This table contains the bulk modulus, shear modulus and density of 7 crystals of space group Pm. All values were obtained from calculations with PBEsol in the unnamed plane-wave code.

| crystal | bulk modulus (GPa) | shear modulus (GPa) | density (g/cm³) |
|---|---|---|---|
| Sc4AlGaIn4N10 | 202.7 | 112 | 6.457 |
| CoNi3Si3Ge | 185.0 | 80 | 6.763 |
| MgGa2SnN4 | 152.3 | 77 | 5.566 |
| GaIn3N4 | 144.6 | 62 | 6.788 |
| PdPt3TeO3 | 134.2 | 15 | 11.637 |
| Si5Ge3SnC3 | 103.4 | 61 | 4.379 |
| Zn2CdHgSe3S | 58.1 | 20 | 6.060 |

The bulk modulus and the shear modulus tend to increase together: crystals with a higher bulk modulus mostly show a higher shear modulus. PdPt3TeO3 departs from this tendency: its bulk modulus is higher than that of Si5Ge3SnC3 (134.2 GPa against 103.4 GPa), yet its shear modulus is lower (15 GPa against 61 GPa). A mean bulk modulus of 166.5 GPa is found for the 3 crystals that contain gallium, compared with 120.2 GPa for the rest of the table.